The table lists the ionisation energy and minimum direct gap of 12 films with (100) faces, calculated with HSE06@PBE in GPAW. Before these calculations, all structures had been relaxed with PBE.

| crystal | crystal structure | film | ionisation energy (eV) | minimum direct gap (eV) |
|---|---|---|---|---|
| Al2GaInN4(100) | I-4 | 4.6 Å | 5.382 | 1.453 |
| Si3Ge2(100) | C2/m | 17.1 Å, H-capped | 4.884 | 1.478 |
| AlGa2Sb2As(100) | Imm2 | 4.3 Å | 5.257 | 1.366 |
| CsNa2BO3(100) | Pmmn | 8.8 Å | 5.361 | 3.417 |
| MgGeN2(100) | Pna2_1 | 13.9 Å | 5.750 | 2.582 |
| SiGeN2O(100) | P2_1 | 4.8 Å | 7.832 | 4.080 |
| Al2O3(100) | C2/m | 5.8 Å | 8.366 | 6.018 |
| ZrO2(100) | P4_2/nmc | 3.6 Å | 7.410 | 5.526 |
| HfO2(100) | P4_2/mnm | 9.7 Å | 8.985 | 5.992 |
| CaH2(100) | Pnma | 11.8 Å | 5.942 | 4.482 |
| AlGa2As2P(100) | Imm2 | 4.0 Å | 5.914 | 2.645 |
| GeSnO4(100) | Pmn2_1 | 7.7 Å | 8.033 | 1.921 |

- As a rule, where the ionisation energy is higher, the minimum direct gap is larger too.
- Exceptions exist. For GeSnO4(100), the ionisation energy is 8.033 eV and the minimum direct gap 1.921 eV, for CsNa2BO3(100) they are 5.361 eV and 3.417 eV, so the ionisation energy of GeSnO4(100) is higher while its minimum direct gap is smaller.
- For Al2GaInN4(100), ionisation energy 5.382 eV and minimum direct gap 1.453 eV, for CsNa2BO3(100), 5.361 eV and 3.417 eV: close in ionisation energy, clearly apart in minimum direct gap.